This table gives lattice parameter a and density for 8 crystals of space group I-43d. They were computed in GPAW at the r2SCAN level. No calculation is needed for the mean atomic mass, which follows from the formula.

| crystal | mean atomic mass (u) | a (Å) | density (g/cm³) |
|---|---|---|---|
| Al | 26.98 | 5.91 | 2.6 |
| Y2C3 | 42.77 | 8.24 | 5.1 |
| Ge3As4 | 73.94 | 8.66 | 5.3 |
| Ga | 69.72 | 5.99 | 6.5 |
| In | 114.82 | 6.80 | 7.3 |
| La4Rh3 | 123.48 | 9.01 | 7.8 |
| Hf3P4 | 94.20 | 7.84 | 9.1 |
| Hf3As4 | 119.31 | 8.11 | 10.4 |

The density is highest for Hf3As4 (10.4 g/cm³) and lowest for Al (2.6 g/cm³). A higher density is, as a rule, accompanied by a higher mean atomic mass. Ga and Ge3As4 go against this tendency. The density of Ga is higher (6.5 g/cm³ against 5.3 g/cm³), yet its mean atomic mass is lower: 69.72 u against 73.94 u. The lower density of Ge3As4 compared with Ga comes from the room its atoms take up. Its volume per atom is 23.2 Å³ against 17.9 Å³, which more than offsets the heavier atoms of Ge3As4, since density is mass over volume per atom.